Calculated band gap, effective electron mass and effective hole mass of crystals that contain caesium

For 14 crystals that contain caesium, the band gap, effective electron mass and effective hole mass were calculated in VASP at the r2SCAN level and are listed below. Relaxation of the crystal structures had been carried out with PBEsol beforehand. The column for mean atomic mass follows from each formula and is not an output of the calculations.

| crystal | structure | band gap (eV) | electron mass (mₑ) | hole mass (mₑ) | mean atomic mass (u) |
|---|---|---|---|---|---|
| Cs2NaBiF6 | Fm-3m | 5.6 | 1.47 | 5.71 | 61.2 |
| Cs2AgBiF6 | Fm-3m | 3.1 | 0.74 | 0.83 | 69.7 |
| Cs3Sb2Cl9 | P321 | 2.4 | 0.92 | 0.86 | 68.7 |
| Cs2InBiF6 | Fm-3m | 2.2 | 0.43 | 0.34 | 70.4 |
| Cs2CuBiF6 | Fm-3m | 1.4 | 0.87 | 1.36 | 65.2 |
| Cs2TiAg2Te4 | P4_2/mcm | 1.1 | 0.87 | 0.41 | 115.5 |
| Cs2Sn2Br3Cl3 | P4mm | 0.9 | 0.42 | 0.15 | 84.9 |
| CsKSe3 | Cm | 0.9 | 0.45 | 1.55 | 81.8 |
| Cs3Bi7Se12 | Cm | 0.9 | 0.23 | 0.32 | 127.7 |
| Cs2AlInH6 | Fm-3m | 0.7 | 0.53 | 0.26 | 41.4 |
| Cs2Ge2I3Cl3 | P-4m2 | 0.5 | 0.12 | 0.05 | 89.8 |
| CsAuI2Cl | I4/mmm | 0.5 | 0.14 | 0.13 | 123.8 |
| Cs2Au2I5Cl | I4mm | 0.4 | 0.16 | 0.15 | 133.0 |
| Cs2MgHfBr6 | P-3m1 | 0.4 | 1.13 | 1.15 | 94.8 |

Crystals with a larger effective hole mass mostly have a larger effective electron mass as well, though not in every case. One exception: CsKSe3 has the larger effective hole mass (1.55 mₑ against 0.41 mₑ for Cs2TiAg2Te4), yet its effective electron mass (0.45 mₑ) is smaller than that of Cs2TiAg2Te4 (0.87 mₑ). The same break in the pattern appears for Cs2InBiF6 and Cs2AlInH6. Cs2InBiF6's effective hole mass is larger, at 0.34 mₑ against 0.26 mₑ, whereas Cs2InBiF6's effective electron mass is smaller, at 0.43 mₑ against 0.53 mₑ. Effective electron mass ranges from 0.12 mₑ for Cs2Ge2I3Cl3 up to 1.47 mₑ for Cs2NaBiF6.